For 12 crystals of three elements, the table gives the net spin moment per atom and degree of spin polarisation near the Fermi level. These are calculated values, obtained with PBE in Quantum ESPRESSO 7.5. The structures used here come from an earlier relaxation with PBEsol. Only the mean atomic mass is not a calculated result. It is obtained from the chemical formula.

| crystal | structure | net moment per atom (μB) | mean atomic mass (u) | degree of spin polarisation (%) |
|---|---|---|---|---|
| Co2RhIr | R-3m | 0.983 | 103.25 | 17.3 |
| TaVSe5 | I4mm | 0.052 | 89.54 | 10.8 |
| AgRu3Si2 | P6/mmm | 0.376 | 77.88 | 25.2 |
| RuBiO3 | R3m | 0.074 | 71.61 | 1.2 |
| Co2NiRu | P3m1 | 0.838 | 69.41 | 30.2 |
| Fe2CoNi2 | I4mm | 1.057 | 57.60 | 8.4 |
| Mn3NiP | P4/mmm | 1.854 | 50.90 | 35.3 |
| Mn3NiO | P4/mmm | 1.520 | 47.90 | 30.9 |
| Mn2NCl | P-4m2 | 1.284 | 39.83 | 54.0 |
| NbVO4 | Cmmm | 0.311 | 34.64 | 83.3 |
| Mg4VN4 | P-43m | 0.111 | 22.69 | 99.9 |
| Li4VO4 | I-4 | 0.111 | 15.86 | 99.8 |

The degree of spin polarisation near the Fermi level is highest for Mg4VN4, with 99.9 %, and lowest for RuBiO3, with 1.2 %. In general, crystals with a higher degree of spin polarisation near the Fermi level have a lower mean atomic mass, although the relation is only approximate. One exception is Co2RhIr, with a degree of spin polarisation near the Fermi level of 17.3 % and a mean atomic mass of 103.25 u, compared with RuBiO3, with a degree of spin polarisation near the Fermi level of 1.2 % and a mean atomic mass of 71.61 u. Its degree of spin polarisation near the Fermi level is higher, but its mean atomic mass is higher. Crystals that contain vanadium, 4 in this table, average 73.5 % in degree of spin polarisation near the Fermi level, while the others average 25.3 %.